Here are 11 point defects in crystals that contain sulfur. For each I give the maximum shift of a host atom and outward shift of the neighbours as I calculated them at the PBE+D3(BJ) level with VASP 6.6.1.

| crystal | crystal structure | defect | max. shift of a host atom (Å) | mean outward shift of neighbours (Å) |
|---|---|---|---|---|
| WMoTe2S2 | P-6m2 | Te-on-Mo antisite, cell of 24 atoms | 0.429 | 0.284 |
| W2Mo2Se7S | P3m1 | Mo vacancy (site 2 of 2), cell of 35 atoms | 0.049 | -0.043 |
| TiSnS4 | P3m1 | S-on-Sn antisite, cell of 24 atoms | 0.118 | -0.104 |
| Hf4Te3Se3S2 | P3m1 | Hf vacancy (site 4 of 4), cell of 35 atoms | 0.858 | 0.069 |
| Hf2TeSe2S | P3m1 | Hf vacancy (next to 3 Se and 3 Te), cell of 23 atoms | 0.346 | 0.053 |
| GaIn3Se2S2 | P3m1 | S-on-Se antisite (site 2 of 2), cell of 32 atoms | 0.025 | -0.024 |
| TiSnSe2S2 | P3m1 | Ti vacancy, cell of 23 atoms | 1.146 | 0.200 |
| HfSnSeS3 | P3m1 | S vacancy (site 2 of 3), cell of 23 atoms | 0.065 | 0.065 |
| TiMoSe2S2 | P3m1 | Se-on-S antisite (site 4 of 4), cell of 36 atoms | 0.058 | 0.051 |
| VMoSe2S2 | P-6m2 | V vacancy, cell of 23 atoms | 0.107 | 0.092 |
| TaMoS4 | P-6m2 | S vacancy (next to 3 Mo), cell of 23 atoms | 0.058 | -0.018 |

There is a loose tendency for crystals with a larger outward shift of the neighbours to have a larger maximum shift of a host atom too. I'd point out the Se-on-S antisite in TiMoSe2S2 and the S-on-Sn antisite in TiSnS4 as a counterexample. The Se-on-S antisite in TiMoSe2S2 has an outward shift of the neighbours of 0.051 Å and the S-on-Sn antisite in TiSnS4 one of -0.104 Å, while their maximum shifts of a host atom are 0.058 Å and 0.118 Å, so the maximum shift of a host atom of the Se-on-S antisite in TiMoSe2S2 is smaller.